Computed maximum atomic spin moments for crystals that contain lanthanum

Using CP2K 2026.2, the maximum atomic spin moments were calculated at the PBEsol level for 14 crystals that contain lanthanum, and the values are summarised in the following table. Prior to these calculations, all structures were relaxed with PBE. It should be borne in mind that the mean atomic mass is determined by the formula and not by the calculations.

| crystal | mean atomic mass (u) | max. spin moment of an atom (μB) |
|---|---|---|
| LaYCr2O6 (R3) | 43 | 2.816 |
| La3TiAl2O9 (P-3m1) | 44 | 0.724 |
| LaV2AgO6 (P4/mmm) | 44 | 1.008 |
| La2ScTiO6 (R-3) | 47 | 0.839 |
| LaTiO3 (P3m1) | 47 | 1.061 |
| LaFeO3 (R-3c) | 49 | 3.918 |
| LaFeBi2O6 (R3) | 71 | 4.115 |
| LaRuBi2O6 (R3) | 75 | 0.838 |
| La2MnRuSi2 (P-4m2) | 82 | 2.836 |
| La4MnFeRu2Si4 (I-42m) | 82 | 2.716 |
| LaCrGe3 (P6_3/mmc) | 82 | 1.853 |
| La2AlFeSe6 (P4/mmm) | 83 | 0.000 |
| La3MnBr3 (Pm-3m) | 102 | 3.799 |
| La2CuRuSb4 (P-4m2) | 116 | 0.000 |

Within this set, the mean atomic mass does not vary with the maximum atomic spin moment in any systematic way.